Runs with PBEsol in PySCF 2.15.1 give the band gaps of 7 crystals that contain silicon shown below. The crystal structures come from an earlier relaxation with HSE06. The atomic mass column needs no calculation. Each value derives from the formula.

| crystal | mean atomic mass (u) | band gap (eV) |
|---|---|---|
| Ru4Si3Ge (R3) | 70.1 | 0.2 |
| RuSi (P2_13) | 64.6 | 0.2 |
| Zr2HfSiC4 (P3m1) | 54.6 | 0.6 |
| Cd2SiGeP4 (I-4) | 56.2 | 1.3 |
| SiCN2 (Pmn2_1) | 17.0 | 1.4 |
| SiN (Pnnm) | 21.0 | 1.5 |
| SiO2 (P4_12_12) | 20.0 | 6.3 |

Across the table, mean atomic masses and band gaps mostly move in opposite directions. Exceptions exist, among them Cd2SiGeP4 and Zr2HfSiC4. The mean atomic mass of Cd2SiGeP4 is higher (56.2 u versus 54.6 u), while its band gap is larger (1.3 eV versus 0.6 eV).